Calculated volume per atom and bulk modulus are given below for 11 crystals that contain bismuth. All values were obtained with PET-OMAD-S using UPET.

```
crystal              volume per atom (Å³)  bulk modulus (GPa)
K4ZnBiAs (R3m)                      39.47               13.33
Ca4Li2PbBi (R-3m)                   27.80               28.46
Sr2CaBi2 (P-3m1)                    37.45               29.08
Mg4CuBi2Sb3 (Pm)                    28.74               31.63
Li4Mg4Bi3As (P-43m)                 23.96               35.09
Ba2CaBiN (P4/mmm)                   29.93               39.00
Bi4Sb3As (R3m)                      31.29               39.98
Al2InBiAs2 (P3m1)                   27.05               51.84
Al4BiSbP2 (Pmm2)                    24.94               61.53
LiPd2Bi (Heusler)                   16.77               98.44
AuPd2Bi (Heusler)                   17.70              139.68
```

AuPd2Bi has the highest bulk modulus in the table, at 139.68 GPa, while K4ZnBiAs has the lowest, at 13.33 GPa. The bulk modulus and the volume per atom tend to move in opposite directions across the table. The tendency does not hold for Bi4Sb3As and Ca4Li2PbBi. Although Bi4Sb3As has a larger volume per atom (31.29 Å³, against 27.80 Å³ for Ca4Li2PbBi), its bulk modulus of 39.98 GPa is higher than the 28.46 GPa of Ca4Li2PbBi.

Some of the crystals here exist only on paper, and calculations of this sort cannot show which of them can be made.